A table of bulk modulus, mean nearest-neighbour distance, band gap and minimum optical phonon frequency for crystals of space group P-4m2 that contain selenium

VASP 6.6.1 calculations at the PBEsol level supplied the bulk modulus, mean nearest-neighbour distance, band gap and minimum optical phonon frequency of the 11 crystals of space group P-4m2 that contain selenium collected here.

\begin{tabular}{lrrrr}
\hline
crystal & bulk modulus (GPa) & mean nearest-neighbour distance (Å) & band gap (eV) & min. optical phonon at Γ (cm⁻¹) \\
\hline
CsKCdSe2 & 26.27 & 3.004 & 0.838 & 52.76 \\
Ba2CdSe2F2 & 50.06 & 2.639 & 1.892 & 60.90 \\
LiAl3As2Se2 & 51.81 & 2.447 & 1.758 & 60.28 \\
Hg4Se3S & 53.41 & 2.623 & 0.000 & 17.80 \\
In3AgAs2Se2 & 54.85 & 2.618 & 0.000 & 29.70 \\
TlCuSe2 & 56.31 & 2.472 & 0.000 & 42.42 \\
MgZn3Se4 & 60.49 & 2.462 & 1.480 & 56.79 \\
Zn3HgSe4 & 61.87 & 2.472 & 0.448 & 29.35 \\
MgCu2Se2 & 68.92 & 2.500 & 0.000 & 45.42 \\
Ga3CuP2Se2 & 77.58 & 2.362 & 0.450 & 53.57 \\
Al3CuP2Se2 & 79.03 & 2.373 & 0.878 & 57.55 \\
\hline
\end{tabular}

In most rows, band gap and minimum optical phonon frequency move together: a larger band gap usually comes with a higher minimum optical phonon frequency. Zn3HgSe4 and MgCu2Se2 do not fit the pattern. The band gap of Zn3HgSe4, 0.448 eV, is larger than that of MgCu2Se2, 0.000 eV, but its minimum optical phonon frequency is lower: 29.35 cm⁻¹ versus 45.42 cm⁻¹. Compare Zn3HgSe4 and Ga3CuP2Se2: nearly equal in band gap (0.448 eV and 0.450 eV), they differ clearly in minimum optical phonon frequency (29.35 cm⁻¹ and 53.57 cm⁻¹).